Data set: Poisson's ratio, elastic constant C13 and shear modulus of crystals of two elements

We calculate the Poisson's ratio, elastic constant C13 and shear modulus of 20 crystals of two elements with rev-vdW-DF2, running CP2K 2026.2, and collect the results in this table. The formula alone fixes the mean atomic mass, so this column is not a calculated result.

| crystal | Poisson's ratio | mean atomic mass (u) | C13 (GPa) | shear modulus (GPa) |
|---|---|---|---|---|
| NbP (I4_1md) | 0.257 | 61.9 | 124 | 110.06 |
| Ge3C (R3m) | 0.241 | 57.5 | 36 | 50.09 |
| InSe (R3m) | 0.270 | 96.9 | 13 | 14.21 |
| TaSe2 (CdI2 type) | 0.222 | 113.0 | 15 | 28.83 |
| NbB2 (P6/mmm) | 0.218 | 38.2 | 193 | 199.75 |
| GeS (R3m) | 0.232 | 52.3 | 28 | 28.56 |
| MoS2 (P6_3/mmc) | 0.222 | 53.4 | 11 | 39.46 |
| PdPb (NiAs type) | 0.368 | 156.8 | 63 | 22.76 |
| BP (wurtzite) | 0.123 | 20.9 | 21 | 163.21 |
| CdCl2 (R-3m) | 0.292 | 61.1 | 12 | 10.48 |
| SnC3 (P-4m2) | 0.276 | 38.7 | 111 | 101.27 |
| MoB2 (P6/mmm) | 0.265 | 39.2 | 218 | 167.91 |
| InN (wurtzite) | 0.319 | 64.4 | 78 | 50.71 |
| YB2 (P6/mmm) | 0.149 | 36.8 | 83 | 152.14 |
| InTe (P6_3/mmc) | 0.267 | 121.2 | 10 | 11.81 |
| MoTe2 (P6_3/mmc) | 0.209 | 117.0 | 12 | 27.97 |
| GeSn (wurtzite) | 0.242 | 95.7 | 18 | 27.37 |
| IrPb (NiAs type) | 0.352 | 199.7 | 121 | 38.79 |
| TaB2 (P6/mmm) | 0.234 | 67.5 | 206 | 197.60 |
| NbN (I4_1md) | 0.208 | 53.5 | 147 | 232.05 |

At 218 GPa, the elastic constant C13 of MoB2 is the highest in the table. InTe sits at the other end with 10 GPa. In most cases, a crystal whose elastic constant C13 is higher also has a higher shear modulus. Compare IrPb with BP: IrPb has a higher elastic constant C13 (121 GPa against 21 GPa), and still its shear modulus is lower (38.79 GPa against 163.21 GPa). The 3 crystals that contain niobium have a mean elastic constant C13 of 155 GPa. The others average 62 GPa.